## Minimum direct gaps of crystals of three elements

The following minimum direct gaps values were obtained from SIESTA calculations with LDA. The set comprised 19 crystals of three elements. Before these calculations, all structures were relaxed with PBE. No calculation was needed for the mean atomic mass, which followed from the formula.

```
crystal           minimum direct gap (eV)  mean atomic mass (u)
ZnCd4Te5 (Imm2)                      0.49                   115
Ba2PbO4 (I4/mmm)                     1.40                    78
Zn4CdSe5 (I-4m2)                     0.83                    77
SrSnS3 (Pnma)                        0.71                    61
In2CdO4 (spinel)                     0.83                    58
Zn4SeS3 (Cm)                         1.68                    55
CsLiS2 (P3m1)                        0.99                    51
Ga2CdO4 (spinel)                     1.56                    45
ScInO3 (R3c)                         2.61                    42
MgZn5O6 (P3m1)                       1.06                    37
MgZn2O3 (Cm)                         1.49                    34
MgZrO3 (R3c)                         4.59                    33
AlAsO4 (P3_121)                      3.63                    28
SiGeO4 (I4_1md)                      2.43                    27
SiGeO4 (Cmmm)                        2.63                    27
Li8HfO6 (R-3)                        5.48                    22
MgSiN2 (Pna2_1)                      4.47                    20
Li4TiO4 (Cmcm)                       4.55                    16
NaLi7O4 (R-3m)                       2.45                    11
```

Li8HfO6 came out with the largest minimum direct gap, 5.48 eV. At the other end, ZnCd4Te5 gave 0.49 eV. A larger minimum direct gap mostly went together with a lower mean atomic mass. MgZrO3 and NaLi7O4 went against this trend. MgZrO3 had the larger minimum direct gap of the two (4.59 eV against 2.45 eV), yet its mean atomic mass was higher: 33 u against 11 u. Of the entries, 4 contain cadmium. Their mean minimum direct gap was 0.93 eV, against 2.68 eV for the others.